**Table of transverse speed of sound, Poisson's ratio, formation energy and longitudinal speed of sound for a set of crystals of space group I4/mmm**

Listed below are the transverse speed of sound, Poisson's ratio, formation energy and longitudinal speed of sound of 9 crystals of space group I4/mmm. All values are calculated, with r2SCAN as the method and the unnamed code as the program.

```json
[
  {"crystal": "NiCu2Ag", "transverse speed of sound (km/s)": 2.2, "Poisson's ratio": 0.361, "formation energy (eV/atom)": 0.1644, "longitudinal speed of sound (km/s)": 4.8},
  {"crystal": "Cu2PtRh", "transverse speed of sound (km/s)": 2.1, "Poisson's ratio": 0.377, "formation energy (eV/atom)": 0.0027, "longitudinal speed of sound (km/s)": 4.6},
  {"crystal": "LiPt8", "transverse speed of sound (km/s)": 2.2, "Poisson's ratio": 0.329, "formation energy (eV/atom)": -0.2006, "longitudinal speed of sound (km/s)": 4.3},
  {"crystal": "TaNi3", "transverse speed of sound (km/s)": 2.9, "Poisson's ratio": 0.315, "formation energy (eV/atom)": -0.3395, "longitudinal speed of sound (km/s)": 5.6},
  {"crystal": "Al4Co2AgRu", "transverse speed of sound (km/s)": 3.8, "Poisson's ratio": 0.263, "formation energy (eV/atom)": -0.4379, "longitudinal speed of sound (km/s)": 6.7},
  {"crystal": "NbAl3", "transverse speed of sound (km/s)": 5.0, "Poisson's ratio": 0.170, "formation energy (eV/atom)": -0.4861, "longitudinal speed of sound (km/s)": 8.0},
  {"crystal": "Al2Ni5Pt", "transverse speed of sound (km/s)": 3.3, "Poisson's ratio": 0.288, "formation energy (eV/atom)": -0.4913, "longitudinal speed of sound (km/s)": 6.0},
  {"crystal": "TiCo2Si2", "transverse speed of sound (km/s)": 4.2, "Poisson's ratio": 0.276, "formation energy (eV/atom)": -0.5592, "longitudinal speed of sound (km/s)": 7.5},
  {"crystal": "Ba3Zr2O7", "transverse speed of sound (km/s)": 3.4, "Poisson's ratio": 0.271, "formation energy (eV/atom)": -3.4759, "longitudinal speed of sound (km/s)": 6.1}
]
```

The formation energy ranges from -3.4759 eV/atom for Ba3Zr2O7 to 0.1644 eV/atom for NiCu2Ag. Crystals with a higher formation energy tend to have a lower transverse speed of sound, although the relation is not strict. The comparison of NbAl3 with Ba3Zr2O7 runs against this tendency. Although the formation energy of NbAl3 is higher, at -0.4861 eV/atom compared with -3.4759 eV/atom, its transverse speed of sound of 5.0 km/s is higher than the 3.4 km/s of Ba3Zr2O7. NbAl3 and Al2Ni5Pt have nearly the same formation energy (-0.4861 eV/atom and -0.4913 eV/atom) but clearly different values of transverse speed of sound (5.0 km/s and 3.3 km/s).